The table lists the calculated density and mean nearest-neighbour distance of 10 crystals that contain tellurium, obtained at the LDA level with SIESTA. Unlike the other columns, the mean atomic mass required no calculation beyond the formula.

| crystal | structure | mean atomic mass (u) | density (g/cm³) | mean nearest-neighbour distance (Å) |
|---|---|---|---|---|
| Hg2TeSe | R-3m | 151.94 | 10.4 | 2.87 |
| W2Te2SeS | P3m1 | 122.32 | 9.7 | 2.56 |
| Hg2TeS | P-4m2 | 140.21 | 8.0 | 2.61 |
| BiSbTe2Se | R3m | 132.98 | 7.3 | 3.01 |
| ZnCd4Te2S3 | I4mm | 86.64 | 6.7 | 2.58 |
| In4Te3S3 | R3m | 93.83 | 6.2 | 2.77 |
| Sn4TeSe2S | Pmm2 | 99.06 | 6.1 | 2.91 |
| Sr4Te3Se | Pm-3m | 101.53 | 5.1 | 3.22 |
| LiAl2AgTe4 | I-4 | 84.90 | 4.9 | 2.64 |
| Mg2PbTe2Se | Imm2 | 98.33 | 4.7 | 2.74 |

In this table, the mean nearest-neighbour distance and the mean atomic mass showed no clear relation to each other. The largest mean nearest-neighbour distance belonged to Sr4Te3Se (3.22 Å), the smallest to W2Te2SeS (2.56 Å). Although the mean nearest-neighbour distance of W2Te2SeS (2.56 Å) was close to that of ZnCd4Te2S3 (2.58 Å), their mean atomic masses differed markedly, at 122.32 u and 86.64 u. The calculations left open whether all of these crystals could be made. A few existed only as predictions on paper.